**Crystals of space group Amm2 that contain oxygen and their calculated band gap and effective hole mass**

Using SIESTA at the PBEsol level, the band gap and effective hole mass were computed for 6 crystals of space group Amm2 that contain oxygen, and the table below reports them. These calculations start from structures relaxed in a preceding step with r2SCAN. The mean atomic mass listed here is derived from the formula, not computed by the workflow. With PBEsol, the calculated band gaps tend to be smaller than the measured values.

```
crystal,band gap (eV),mean atomic mass (u),hole mass (mₑ)
Ca2TaBiO6,3.29,57,1.53
CrMoO6,1.57,30,1.47
HfTiAl4O10,3.17,31,1.04
HfTiPb2O6,2.68,74,0.51
Ca8BiAs3O2,1.19,56,0.27
Ca8Bi3AsO2,1.00,75,0.21
```

Comparing the columns shows that a larger band gap mostly accompanies a larger effective hole mass, even if the pattern has exceptions. Not every pair fits the tendency. The effective hole mass of CrMoO6 (1.47 mₑ) is larger than that of HfTiAl4O10 (1.04 mₑ), but the band gap of CrMoO6, 1.57 eV, is smaller than the 3.17 eV found for HfTiAl4O10.